The following 10 crystals of space group P4/mmm that contain sulfur were calculated with PBEsol in the unnamed code, and the table reports their elastic constant C11 and volume per atom.

| crystal | C11 (GPa) | volume per atom (Å³) |
|---|---|---|
| Mg5ZnS6 | 153.2 | 17.1 |
| CaPb3Se2S2 | 138.3 | 26.4 |
| HfSF2 | 249.3 | 20.5 |
| SnSF2 | 178.4 | 21.1 |
| Cd2SeS | 120.0 | 21.0 |
| LaSc2S4Cl | 95.7 | 27.8 |
| TiSF2 | 245.0 | 17.3 |
| Ba2FeHgS4 | 86.5 | 27.3 |
| Sn2SeS | 98.2 | 25.1 |
| Sn2Pb2TeSe2S | 88.5 | 28.0 |

Crystals with a higher elastic constant C11 tend to have a smaller volume per atom, although the trend is not without exceptions. The trend does not hold for HfSF2 and Mg5ZnS6. Although the elastic constant C11 of HfSF2 is higher (249.3 GPa compared with 153.2 GPa), its volume per atom of 20.5 Å³ is larger than the 17.1 Å³ of Mg5ZnS6. The largest volume per atom in the table belongs to Sn2Pb2TeSe2S (28.0 Å³), and the smallest to Mg5ZnS6 (17.1 Å³). Of the crystals in the table, 3 contain fluorine. Their mean volume per atom is 19.6 Å³, while that of the rest is 24.7 Å³.